**Fermi velocity, formation energy, density of states near the Fermi level and volume per atom of crystals of two elements**

This entry covers 9 crystals of two elements. Their Fermi velocity, formation energy, density of states near the Fermi level and volume per atom come from PBEsol+SOC calculations run in the unnamed code.

| crystal | structure | mean Fermi velocity (×10⁵ m/s) | formation energy (eV/atom) | DOS within 0.2 eV of the Fermi level (states/eV per atom) | volume per atom (Å³) |
|---|---|---|---|---|---|
| ThAs | CsCl type | 4.53 | -1.140 | 0.8 | 23.36 |
| ThSb | CsCl type | 3.79 | -0.850 | 1.0 | 27.58 |
| ThSn | CsCl type | 3.11 | -0.464 | 1.5 | 27.92 |
| PtGe | I-4m2 | 7.22 | -0.048 | 0.5 | 16.71 |
| TlBi | CsCl type | 8.37 | 0.022 | 0.6 | 30.15 |
| GaGe | I-4m2 | 11.62 | 0.102 | 0.4 | 18.14 |
| GeSn | I-4m2 | 12.34 | 0.107 | 0.4 | 22.60 |
| InGe | I-4m2 | 10.52 | 0.166 | 0.5 | 22.08 |
| SiGe | I-4m2 | 13.21 | 0.226 | 0.4 | 16.64 |

A higher formation energy tends to come with a higher Fermi velocity in this table. ThSn does not fit this tendency. Its formation energy is higher than that of ThAs (-0.464 eV/atom against -1.140 eV/atom), yet its Fermi velocity is lower (3.11 ×10⁵ m/s against 4.53 ×10⁵ m/s). Of all the crystals listed, SiGe comes out with the highest formation energy (0.226 eV/atom), while ThAs has the lowest (-1.140 eV/atom).